Calculated maximum atomic spin moments of crystals of space group I4/mmm that contain oxygen

I calculated the maximum atomic spin moments of 7 crystals of space group I4/mmm that contain oxygen with LDA, using FLEUR, and collected the results in the table below. I took the crystal structures as relaxed with PBEsol and did not relax them again. Unlike the other columns, the mean atomic mass needs no calculation beyond the formula.

| crystal | mean atomic mass (u) | max. spin moment of an atom (μB) |
|---|---|---|
| HfTiTa2O8 | 59.69 | 0.8 |
| Nd2PdO4 | 65.56 | 2.9 |
| La2NiO4 | 57.22 | 0.3 |
| Nd2CuO4 | 59.43 | 2.8 |
| La2CoO4 | 57.25 | 1.3 |
| Zn2CuO3 | 40.38 | 0.0 |
| Gd2TeO2 | 94.82 | 6.9 |

The maximum atomic spin moment is largest for Gd2TeO2, at 6.9 μB, and smallest for Zn2CuO3, at 0.0 μB. As a rule, the maximum atomic spin moment is larger where the mean atomic mass is higher, though not in every case. This does not hold for HfTiTa2O8 and Nd2CuO4: HfTiTa2O8 has the higher mean atomic mass of the two, 59.69 u against 59.43 u, and still the smaller maximum atomic spin moment, 0.8 μB against 2.8 μB.